# Minimum direct gap and formation energy of crystals of space group P4/mmm, calculated values

Calculated minimum direct gap and formation energy of 10 crystals of space group P4/mmm are collected in the table. All values were obtained with vdW-DF-C09 in SIESTA.

| crystal | minimum direct gap (eV) | formation energy (eV/atom) |
|---|---|---|
| SrTi2SnO6 | 1.69 | -3.077 |
| SrZrSnPbO6 | 1.93 | -2.581 |
| NaScTi2O6 | 1.94 | -3.106 |
| SrHfSnPbO6 | 2.01 | -2.617 |
| BaZrAl2O6 | 2.06 | -3.239 |
| Sr2TiSnO6 | 2.36 | -3.005 |
| SrTiSnPbO6 | 2.38 | -2.529 |
| YH2F | 2.47 | -1.646 |
| MgZnO2 | 2.80 | -2.293 |
| Mg2SO | 3.10 | -1.980 |

Values of the formation energy lie between -3.239 eV/atom, for BaZrAl2O6, and -1.646 eV/atom, for YH2F. Crystals with a higher formation energy tend to have a larger minimum direct gap as well. SrZrSnPbO6 departs from this trend. Its formation energy is higher than that of BaZrAl2O6 (-2.581 eV/atom against -3.239 eV/atom), yet its minimum direct gap is smaller (1.93 eV against 2.06 eV). Crystals that contain titanium, 4 in number, have a mean formation energy of -2.929 eV/atom, whereas the others have one of -2.393 eV/atom.

Whether each of these crystals can be synthesised is not established by such calculations. Some of them exist only on paper.